Lattice parameter a, maximum atomic spin moment and formation energy of crystals of space group P4_2/mnm that contain fluorine

Below are lattice parameter a, maximum atomic spin moment and formation energy of 6 crystals of space group P4_2/mnm that contain fluorine, calculated with PBE+U using VASP 6.6.1. Only the mean atomic mass is not a calculated value. It follows from the formula.

| crystal | a (Å) | max. spin moment of an atom (μB) | formation energy (eV/atom) | mean atomic mass (u) |
|---|---|---|---|---|
| NiHg2F6 | 5.132 | 1.8 | -1.896 | 63.76 |
| MnTl2F6 | 5.449 | 4.5 | -2.330 | 64.19 |
| Fe2CuF6 | 4.726 | 3.8 | -2.333 | 32.14 |
| Fe2NiF6 | 4.774 | 3.8 | -2.517 | 31.60 |
| Li2CrF6 | 4.658 | 2.0 | -2.965 | 19.98 |
| Na2VF6 | 5.044 | 1.0 | -3.129 | 23.43 |

Crystals with a larger lattice parameter a mostly have a higher mean atomic mass too. Na2VF6 and Fe2CuF6 go against this: Na2VF6 has the larger lattice parameter a (5.044 Å vs 4.726 Å), yet its mean atomic mass is lower (23.43 u vs 32.14 u). MnTl2F6 has the largest lattice parameter a (5.449 Å), Li2CrF6 the smallest (4.658 Å).